Films that contain arsenic: minimum direct gap, electron affinity and ionisation energy

For 16 films that contain arsenic we calculated the minimum direct gap, electron affinity and ionisation energy with PBE+D3, using CP2K, and the results are collected in the following table. The crystal structures had been relaxed with PBEsol before these calculations.

| crystal | crystal structure | film | minimum direct gap (eV) | electron affinity (eV) | ionisation energy (eV) |
|---|---|---|---|---|---|
| AlGaAsN(11-20) | R3m | 3.6 Å | 2.417 | 3.42 | 5.65 |
| GaIn2As3(100) | Imm2 | 4.2 Å | 1.634 | 3.58 | 5.12 |
| Ga2In3As2P3(11-20) | R3m | 4.1 Å | 1.907 | 3.70 | 5.42 |
| GaAs(11-20) | wurtzite | 12.0 Å | 1.177 | 3.70 | 4.86 |
| Ga3In2As5(100) | C2 | 18.5 Å | 0.884 | 3.72 | 4.60 |
| CdAs(010) | Pbca | 7.8 Å | 0.788 | 3.75 | 4.46 |
| Ga3Sb2As(11-20) | P3m1 | 4.2 Å | 1.421 | 3.79 | 4.91 |
| Al5As2P3(100) | Imm2 | 3.9 Å | 2.242 | 3.89 | 6.10 |
| AlInAsP(11-20) | P3m1 | 8.1 Å | 1.722 | 3.91 | 5.40 |
| GaIn4As2P3(11-20) | R3m | 8.3 Å | 1.190 | 3.91 | 5.10 |
| AlGaInAs3(010) | Imm2 | 8.2 Å | 1.198 | 4.00 | 5.00 |
| In3Sb2As(10-10) | – | 12 Å, As at the surface | 0.560 | 4.12 | 4.68 |
| Al5As4P(11-20) | R3m | 8.0 Å | 1.441 | 4.35 | 5.53 |
| InAs(110) | zinc blende | 19.4 Å | 0.370 | 4.42 | 4.79 |
| Al2AsP(11-20) | R3m | 9.9 Å | 1.256 | 4.58 | 5.43 |
| Cd2As2O7(110) | C2/m | 10.9 Å | 2.186 | 5.33 | 7.30 |

Knowing the minimum direct gap of a crystal here tells us little about its electron affinity.